The table below lists the maximum zone-centre phonon frequency without LO shift, mean nearest-neighbour distance and minimum optical phonon frequency of 11 crystals that contain oxygen, calculated with PET-OMAD-S in UPET.

| crystal | max. phonon at Γ, no LO shift (cm⁻¹) | mean nearest-neighbour distance (Å) | min. optical phonon at Γ (cm⁻¹) |
|---|---|---|---|
| InHO2 (Pmn2_1) | 1927.0 | 1.4320 | 101 |
| ZnCO3 (R-3c) | 1392.0 | 1.4533 | 142 |
| Sc2Si2O7 (C2/m) | 1128.2 | 1.7144 | 134 |
| GeSnO4 (I4_1/a) | 762.1 | 1.8395 | 114 |
| GeO2 (P4_2/mnm) | 809.5 | 1.8835 | 125 |
| ZrWO5 (Amm2) | 902.3 | 1.9105 | -118 |
| CoSbO3 (P4mm) | 631.3 | 1.9296 | -186 |
| Zn3CdO4 (Cm) | 526.8 | 1.9925 | 58 |
| LuGaO3 (P6_3/mmc) | 628.3 | 1.9948 | 66 |
| V4C3O (Cmmm) | 789.7 | 2.0118 | 214 |
| LaAuO2 (R-3m) | 615.1 | 2.0852 | 96 |

LaAuO2 has the largest mean nearest-neighbour distance, 2.0852 Å, and InHO2 the smallest, 1.4320 Å. As a rule, the higher the maximum zone-centre phonon frequency without LO shift, the smaller the mean nearest-neighbour distance, though not without exceptions. An exception is ZrWO5: its maximum zone-centre phonon frequency without LO shift is higher than that of GeSnO4 (902.3 cm⁻¹ against 762.1 cm⁻¹), yet its mean nearest-neighbour distance is larger (1.9105 Å against 1.8395 Å).

A negative value in this phonon table marks an imaginary frequency, and an imaginary frequency means the structure is unstable in this form.